# Computed density, maximum zone-centre phonon frequency without LO shift and volume per atom across crystals of space group P3m1

For 9 crystals of space group P3m1, the density, maximum zone-centre phonon frequency without LO shift and volume per atom were calculated with MACE-MPA-0 using MACE, and the table gives the results.

| crystal | density (g/cm³) | max. phonon at Γ, no LO shift (cm⁻¹) | volume per atom (Å³) |
|---|---|---|---|
| Hg2AsCl | 6.69 | 186.25 | 31.74 |
| Hf2Si3C5 | 6.56 | 790.96 | 12.69 |
| NiIrRuSi6 | 6.48 | 343.74 | 14.82 |
| Ti3Al2W3C4 | 8.96 | 699.12 | 12.31 |
| GaBSbN | 5.65 | 595.60 | 15.91 |
| TlAgSe2 | 6.45 | 154.04 | 30.28 |
| NbMoN | 8.85 | 495.43 | 12.68 |
| MgZn4GeO6 | 4.80 | 551.64 | 13.10 |
| MgZn3Se2S2 | 4.03 | 345.77 | 22.81 |

- Where the volume per atom is larger, the maximum zone-centre phonon frequency without LO shift is usually lower.
- GaBSbN and NbMoN run against this tendency: GaBSbN has the larger volume per atom (15.91 Å³ against 12.68 Å³), yet its maximum zone-centre phonon frequency without LO shift is higher, 595.60 cm⁻¹ against 495.43 cm⁻¹.
- At 790.96 cm⁻¹, the maximum zone-centre phonon frequency without LO shift of Hf2Si3C5 is the highest in the set, and at 154.04 cm⁻¹, that of TlAgSe2 is the lowest.
- With almost equal volumes per atom of 12.69 Å³ and 12.68 Å³, the crystals Hf2Si3C5 and NbMoN still differ in maximum zone-centre phonon frequency without LO shift, at 790.96 cm⁻¹ and 495.43 cm⁻¹.